## Crystals of space group P31m: volume per atom, band gap and lattice parameter c

Each row gives the calculated volume per atom, band gap and lattice parameter c of one of 11 crystals of space group P31m (LDA, GPAW 26.7.0).

<table>
<tr><th>crystal</th><th>volume per atom (Å³)</th><th>band gap (eV)</th><th>c (Å)</th></tr>
<tr><td>CdHg3Pb2Se3S3</td><td>28.86</td><td>0.00</td><td>6.847</td></tr>
<tr><td>Mg3ICl5</td><td>23.48</td><td>4.56</td><td>6.125</td></tr>
<tr><td>PtBi2</td><td>24.82</td><td>0.00</td><td>6.066</td></tr>
<tr><td>GeSn5C6</td><td>14.75</td><td>1.44</td><td>5.676</td></tr>
<tr><td>Al5GaAs2N4</td><td>13.75</td><td>0.27</td><td>5.500</td></tr>
<tr><td>Al5GaP2N4</td><td>13.22</td><td>1.00</td><td>5.442</td></tr>
<tr><td>SiGe5C6</td><td>11.44</td><td>2.32</td><td>5.231</td></tr>
<tr><td>AlGa5N6</td><td>11.29</td><td>2.39</td><td>5.165</td></tr>
<tr><td>Si5GeC6</td><td>10.43</td><td>2.20</td><td>5.067</td></tr>
<tr><td>AlIn2B3N6</td><td>9.34</td><td>2.13</td><td>4.974</td></tr>
<tr><td>Al2InB3N6</td><td>8.67</td><td>3.14</td><td>4.799</td></tr>
</table>

- At the extremes of lattice parameter c stand CdHg3Pb2Se3S3 with 6.847 Å and Al2InB3N6 with 4.799 Å.
- In most pairs of crystals, the one with the larger volume per atom also has the larger lattice parameter c.
- Compare PtBi2 and Mg3ICl5: the volume per atom is 24.82 Å³ against 23.48 Å³, so larger for PtBi2, but the lattice parameter c of PtBi2, 6.066 Å, is smaller than the 6.125 Å of Mg3ICl5.
- For the 5 crystals that contain aluminium, the lattice parameter c averages 5.176 Å. For the others it averages 5.835 Å.